Please find below the electron affinity, surface energy and band gap of 15 films with (010) faces that contain oxygen, which I calculated with PBE in Quantum ESPRESSO.

| crystal | crystal structure | film | electron affinity (eV) | surface energy (J/m²) | band gap (eV) |
|---|---|---|---|---|---|
| YNbO4(010) | C2/c | 11.1 Å | 3.66 | 1.0 | 3.459 |
| HfO2(010) | Pca2_1 | 15.1 Å | 3.42 | 1.8 | 3.619 |
| NbVO5(010) | Cm | 5.6 Å | 5.05 | 0.4 | 2.124 |
| ScHO2(010) | Pnma | 6.5 Å | 2.00 | 1.1 | 4.256 |
| Y2O3(010) | Pbcn | 5.8 Å | 2.67 | 1.3 | 2.692 |
| ZnCdO2(010) | Pmc2_1 | 18.2 Å | 5.16 | 0.7 | 0.345 |
| VInO4(010) | P2/c | 11.5 Å | 5.26 | 0.4 | 1.663 |
| MgV2O6(010) | C2/m | 5.2 Å | 5.09 | 0.3 | 2.532 |
| Li2TaNbO6(010) | Amm2 | 10.0 Å | 4.51 | 0.2 | 3.002 |
| Li2AlGaO4(010) | C2/m | 5.8 Å | 3.14 | 1.5 | 3.137 |
| LiLa2RuO6(010) | P2_1/c | 11.6 Å | 4.54 | 1.0 | 0.485 |
| Mg3ZnO4(010) | C2/m | 7.6 Å | 3.33 | 1.9 | 1.329 |
| AlIn2Cu3O6(010) | C2/m | 14.4 Å | 3.88 | 0.9 | 0.272 |
| MgZn3O4(010) | Cm | 4.9 Å | 3.96 | 1.0 | 1.927 |
| ZrTiO4(010) | P2_12_12 | 10.3 Å | 3.78 | 1.0 | 2.937 |

In the table, Mg3ZnO4(010) has the highest surface energy and Li2TaNbO6(010) the lowest surface energy, with values of 1.9 J/m² and 0.2 J/m² respectively. Crystals with a higher surface energy tend, on the whole, to have a smaller electron affinity.

An exception can be seen in ZnCdO2(010), whose surface energy (0.7 J/m²) is higher than that of Li2TaNbO6(010) (0.2 J/m²), while its electron affinity (5.16 eV) is larger than that of Li2TaNbO6(010) (4.51 eV). Taking separately the 3 crystals that contain vanadium, I find a mean surface energy of 0.4 J/m², compared with 1.1 J/m² for the other crystals.